# Elastic constant C13 and elastic constant C33 across crystals that contain phosphorus

The table below lists the elastic constant C13 and elastic constant C33 of 9 crystals that contain phosphorus, calculated with MACE-MPA-0 in MACE. Unlike the other columns, the mean atomic mass comes from the formula alone, not from the calculations.

```
crystal     structure  C13 (GPa)  C33 (GPa)  mean atomic mass (u)
AlSbP2            R3m        3.9      31.55                    53
Mg2PBr           R-3m       21.7      83.76                    40
Ga3Sb2P         I-4m2       45.6      88.60                    81
Ca4SbPO          I4mm       20.3      89.87                    47
Mn3Cu3SbP2        P-6       40.2     109.74                    60
Mn3Pt3SbP2        P-6       73.5     130.62                   104
AlInP2           P3m1       44.2     144.58                    51
Ca2MgP2O8        R-3m       67.6     240.45                    23
ScIr6AsP3         P-6      206.2     310.57                   124
```

Where the elastic constant C33 is higher, the elastic constant C13 is usually higher too. Mn3Cu3SbP2 goes against the trend when set beside Ga3Sb2P. Its elastic constant C33 is higher, 109.74 GPa against 88.60 GPa, while its elastic constant C13 is lower, 40.2 GPa against 45.6 GPa. For the other crystals the mean elastic constant C33 is 194.84 GPa, whereas the 5 crystals that contain antimony average 90.08 GPa. Of all the crystals in the table, ScIr6AsP3 has the highest elastic constant C33 (310.57 GPa) and AlSbP2 has the lowest elastic constant C33 (31.55 GPa).